# Computed band gap and lattice parameter a across crystals of space group I-4m2 that contain antimony

Calculations with SCAN, carried out in VASP, give the band gap and lattice parameter a of the 6 crystals of space group I-4m2 that contain antimony listed below. No calculation is needed for the mean atomic mass, which is given by the formula.

```
crystal    mean atomic mass (u)  band gap (eV)  a (Å)
Al3Sb2As                   66.6           1.21   4.25
Al2InSb3                   89.0           1.02   4.44
In5Sb3As2                 108.9           0.00   4.51
In3Sb2As                  110.5           0.00   4.52
GaIn2Sb3                  110.8           0.00   4.52
AlIn2Sb3                  103.7           0.33   4.53
```

Averaged over the 3 crystals that contain aluminium, the band gap is 0.85 eV. For the remaining crystals the mean is 0.00 eV. On the whole, a larger band gap goes with a lower mean atomic mass in this table.